## Crystals of two elements: volumes per atom

The table lists volumes per atom for 12 crystals of two elements, calculated at the PBE level with VASP 6.6.1. The mean atomic mass is not a calculated result but follows from the formula.

```
crystal  structure  volume per atom (Å³)  mean atomic mass (u)
MgTe4        P-43m                 32.58                   107
YTl2      fluorite                 32.45                   166
Sn2Bi       I4/mmm                 29.20                   149
PtTe      wurtzite                 27.16                   161
RuPb2       rutile                 26.80                   172
AsSe2     fluorite                 23.80                    78
Zr2Ti     P6_3/mmc                 21.41                    77
Al6O          P312                 21.23                    25
SbP2        P6/mmm                 19.35                    61
ZrOs     CsCl type                 17.67                   141
Ta2Al5        C2/m                 16.28                    71
B3P2           R32                 10.33                    19
```

The volume per atom ranges from 10.33 Å³ for B3P2 to 32.58 Å³ for MgTe4. Crystals with a higher mean atomic mass mostly have a larger volume per atom as well. The trend does not hold for RuPb2 and MgTe4: with a higher mean atomic mass (172 u against 107 u), RuPb2 has a smaller volume per atom (26.80 Å³ against 32.58 Å³).